# Crystals of space group P4/mmm: formation energy and volume per atom

For 14 crystals of space group P4/mmm, the formation energy and volume per atom were calculated with PBE+D3(BJ), using CP2K. The results are given in the following table.

```
crystal	formation energy (eV/atom)	volume per atom (Å³)
LiGaO2	-1.90	8.52
BaSrGe2O6	-2.18	12.05
Li2ClF	-2.35	12.58
CdSnS2	-0.60	22.12
Ca2TeSe	-1.91	28.43
CaTe3	-0.78	31.78
CsRbCl2	-2.08	33.39
CsRbBr2	-1.97	37.95
CsRbI2	-1.79	45.56
CsRbSn2I6	-1.21	48.35
CsNa3	0.06	50.45
CsKNa2	0.04	57.75
CsK2Na	0.03	68.84
CsK3	0.01	78.84
```

The largest volume per atom in the table was found for CsK3 (78.84 Å³), the smallest for LiGaO2 (8.52 Å³). In most cases, a higher formation energy was accompanied by a larger volume per atom. This did not hold for CdSnS2 and CsRbBr2. The formation energy of CdSnS2, -0.60 eV/atom, exceeded that of CsRbBr2, -1.97 eV/atom, but the volume per atom of CdSnS2 was smaller, at 22.12 Å³ against 37.95 Å³. Another exception involved LiGaO2 and CsRbCl2. Although LiGaO2 had the higher formation energy, at -1.90 eV/atom against -2.08 eV/atom for CsRbCl2, its volume per atom of 8.52 Å³ was smaller than the 33.39 Å³ found for CsRbCl2. The volume per atom increased steadily down the group in the series CsRbCl2 33.39 Å³, CsRbBr2 37.95 Å³, CsRbI2 45.56 Å³. Averaged over the 3 crystals that contain potassium, the volume per atom was 68.48 Å³, compared with 30.11 Å³ for the remaining crystals.